Tabulated are calculated densities of states near the Fermi level (r2SCAN, VASP 6.6.1) for 16 crystals of three elements. Geometries come from an earlier relaxation with PBEsol. The mean atomic mass requires no calculation beyond the formula.

\begin{tabular}{lrrr}
\hline
crystal & structure & mean atomic mass (u) & DOS within 0.2 eV of the Fermi level (states/eV per atom) \\
\hline
NbPtSi & half-Heusler & 105.4 & 1.30 \\
TaNb3N4 & P-6m2 & 64.5 & 0.17 \\
LiMgSb & half-Heusler & 51.0 & 0.16 \\
ZnFe3C & Pm-3m & 49.0 & 0.75 \\
InFePb & Ima2 & 126.0 & 0.49 \\
ZrTiNi2 & Pm & 64.1 & 0.61 \\
BaLaMg4 & F-43m & 62.2 & 0.82 \\
Zn4Bi3Sb & P-6m2 & 126.3 & 0.34 \\
FeCo2Ni & P-6m2 & 58.1 & 0.78 \\
SrRuO3 & cubic perovskite & 47.3 & 0.23 \\
MnFeNi & Pmmm & 56.5 & 0.99 \\
Nb2SiC & R-3m & 56.5 & 0.65 \\
SrNbO3 & cubic perovskite & 45.7 & 0.23 \\
LiIn2Ru & Heusler & 84.4 & 0.47 \\
Al5NiW2 & P4/mmm & 70.2 & 0.48 \\
Lu2Pd2Pb & P4/mbm & 154.0 & 0.49 \\
\hline
\end{tabular}

Across the table, the mean atomic mass gives little indication of the density of states near the Fermi level. Among these crystals, NbPtSi shows the highest density of states near the Fermi level and LiMgSb the lowest, with 1.30 states/eV per atom and 0.16 states/eV per atom.